## Calculated densities of states near the Fermi level of crystals of space group Cmmm

Using GPAW 26.7.0, the densities of states near the Fermi level of 13 crystals of space group Cmmm were calculated with RPBE. The results are tabulated below. All structures had previously been relaxed using PBEsol. The mean atomic mass is not a calculated result. It follows directly from the chemical formula.

| crystal | mean atomic mass (u) | DOS within 0.2 eV of the Fermi level (states/eV per atom) |
|---|---|---|
| Ti2GeO | 46.1 | 0.349 |
| TiIrO4 | 50.7 | 0.366 |
| Ti2SnO | 57.6 | 0.384 |
| Hf2TiVN4 | 64.0 | 0.397 |
| HfTiSi2 | 70.6 | 0.475 |
| TiTaS4 | 59.5 | 0.485 |
| Ta2S5 | 74.6 | 0.518 |
| TiTaSe4 | 90.8 | 0.519 |
| TiTaO4 | 48.8 | 0.520 |
| WMo | 139.9 | 0.534 |
| NbMo5 | 95.4 | 0.553 |
| Hf2Mo2CN | 95.8 | 0.602 |
| Co2RhRu | 80.5 | 1.324 |

Of the listed crystals, Co2RhRu has the highest density of states near the Fermi level, at 1.324 states/eV per atom, and Ti2GeO the lowest, at 0.349 states/eV per atom. In general, the density of states near the Fermi level is higher where the mean atomic mass is higher. Not all crystals follow this pattern. For Hf2TiVN4, the mean atomic mass is 64.0 u and thus higher than the 48.8 u of TiTaO4, while the density of states near the Fermi level of Hf2TiVN4 (0.397 states/eV per atom) is lower than that of TiTaO4 (0.520 states/eV per atom). A further exception is given by WMo and Co2RhRu: the mean atomic mass of WMo is higher (139.9 u against 80.5 u), yet its density of states near the Fermi level is lower (0.534 states/eV per atom against 1.324 states/eV per atom). No monotonic trend in density of states near the Fermi level is found down the group in the series TiTaO4 0.520 states/eV per atom, TiTaS4 0.485 states/eV per atom, TiTaSe4 0.519 states/eV per atom, in which only one element is varied.